### Table of mean nearest-neighbour distance, formation energy and density for crystals that contain bismuth

The 6 crystals that contain bismuth in this table are compared by mean nearest-neighbour distance, formation energy and density. The calculations used r2SCAN and were run in VASP 6.6.1. No calculation is involved in the mean atomic mass, which follows from the composition given by the formula.

| crystal | structure | mean nearest-neighbour distance (Å) | mean atomic mass (u) | formation energy (eV/atom) | density (g/cm³) |
|---|---|---|---|---|---|
| AlGa3BiAs3 | Amm2 | 2.4914 | 83.74 | −0.33 | 5.58 |
| Bi2SeSI2 | Pmc2_1 | 2.8421 | 130.47 | −0.56 | 6.36 |
| NbSn2BiO6 | Amm2 | 2.0322 | 63.53 | −1.79 | 6.36 |
| BaBiO3 | P2_1/c | 2.2630 | 78.86 | −2.03 | 7.88 |
| Nb12Bi3Sb | Fm-3 | 2.7320 | 116.47 | −0.12 | 10.20 |
| GaNiIrBi | Pmn2_1 | 2.5253 | 132.40 | −0.09 | 12.28 |

Sorted by mean atomic mass, the crystals fall roughly into the same order by mean nearest-neighbour distance. A higher mean atomic mass usually comes with a larger mean nearest-neighbour distance. The tendency does not hold for GaNiIrBi and Bi2SeSI2. The mean atomic mass of GaNiIrBi, 132.40 u, is higher than that of Bi2SeSI2, 130.47 u, but its mean nearest-neighbour distance, 2.5253 Å, is smaller than the 2.8421 Å of Bi2SeSI2.